The maximum atomic spin moment, mean nearest-neighbour distance and Drude plasma energy of 9 crystals that contain copper follow. They were calculated with VASP, using PBE.

```
crystal   structure  max. spin moment of an atom (μB)  mean nearest-neighbour distance (Å)  Drude plasma energy (eV)
TiCoCu2        Pmmm                             0.618                                 2.40                      4.09
CoCu           P3m1                             1.647                                 2.47                      6.34
Co3Cu          R-3m                             1.668                                 2.47                      6.20
Co2NiCu        R-3m                             1.652                                 2.48                      6.29
AlCo2Cu        P3m1                             1.723                                 2.49                      5.06
CoNi2Cu        Cmmm                             1.714                                 2.50                      5.89
NiCu        WC type                             0.185                                 2.51                      5.27
CuAgPtIr       P3m1                             0.297                                 2.72                      5.14
TiCu         P4/mmm                             0.616                                 2.72                      6.19
```

The mean nearest-neighbour distance does not predict the Drude plasma energy here. No clear tendency is visible. The highest Drude plasma energy belongs to CoCu, at 6.34 eV. The lowest Drude plasma energy belongs to TiCoCu2, at 4.09 eV.